Computed values of degree of spin polarisation near the Fermi level, mean nearest-neighbour distance and maximum atomic spin moment for crystals that contain iron

For 12 crystals that contain iron, the degree of spin polarisation near the Fermi level, mean nearest-neighbour distance and maximum atomic spin moment were calculated with PBEsol, using the unnamed code, and the results are collected in the following table.

| crystal | degree of spin polarisation (%) | mean nearest-neighbour distance (Å) | max. spin moment of an atom (μB) |
|---|---|---|---|
| Ga2FeS4 (P-42m) | 99.98 | 2.27 | 3.01 |
| Fe2O3 (R-3c) | 99.05 | 1.87 | 0.85 |
| Sr3Fe2O5 (Immm) | 69.66 | 2.09 | 2.12 |
| MnFeB2 (Pmn2_1) | 51.41 | 1.96 | 1.61 |
| MnFe5 (P2/m) | 45.01 | 2.40 | 2.20 |
| Fe4Ni3 (C2/m) | 44.05 | 2.39 | 2.53 |
| Cr5Fe (Cmmm) | 41.05 | 2.42 | 1.34 |
| Fe4CoNiPt2 (Cm) | 40.19 | 2.48 | 2.78 |
| FeCu (R-3m) | 38.36 | 2.48 | 2.25 |
| Fe2Si (P6_3/mmc) | 38.25 | 2.32 | 2.03 |
| V3Fe3Sn2 (P-6m2) | 22.37 | 2.53 | 1.86 |
| Fe5Ni2 (C2/m) | 12.84 | 2.43 | 2.37 |

The largest mean nearest-neighbour distance in the table is found for V3Fe3Sn2, at 2.53 Å, and the smallest mean nearest-neighbour distance for Fe2O3, at 1.87 Å. If the crystals are compared pairwise, the one with the higher degree of spin polarisation near the Fermi level mostly has the smaller mean nearest-neighbour distance. Exceptions do occur. For Cr5Fe, a degree of spin polarisation near the Fermi level of 41.05 % is found together with a mean nearest-neighbour distance of 2.42 Å, and for Fe2Si, a degree of spin polarisation near the Fermi level of 38.25 % together with a mean nearest-neighbour distance of 2.32 Å. Thus Cr5Fe has the higher degree of spin polarisation near the Fermi level, but its mean nearest-neighbour distance is larger.